Computed maximum zone-centre phonon frequency without LO shift and elastic constant C33 for crystals of space group I4/mmm that contain phosphorus

Listed below are the maximum zone-centre phonon frequency without LO shift and elastic constant C33 of 6 crystals of space group I4/mmm that contain phosphorus, as calculated in MACE with MACE-MPA-0.

| crystal | max. phonon at Γ, no LO shift (cm⁻¹) | C33 (GPa) |
|---|---|---|
| BaMnBiP | 258.9 | 71 |
| LaCu2PS2 | 243.0 | 83 |
| YCu2PS2 | 286.4 | 119 |
| CsV2P2 | 347.7 | 122 |
| ScCu2PS2 | 323.6 | 159 |
| AsP4 | 347.1 | 195 |

The maximum zone-centre phonon frequency without LO shift and the elastic constant C33 tend to increase together: crystals with a higher maximum zone-centre phonon frequency without LO shift mostly show a higher elastic constant C33. Compared with LaCu2PS2, BaMnBiP has the higher maximum zone-centre phonon frequency without LO shift (258.9 cm⁻¹ against 243.0 cm⁻¹) and nevertheless the lower elastic constant C33 (71 GPa against 83 GPa), contrary to the tendency. Replacing one element by the next member of its group, as in ScCu2PS2 159 GPa, YCu2PS2 119 GPa, LaCu2PS2 83 GPa, lowers the elastic constant C33 at each step.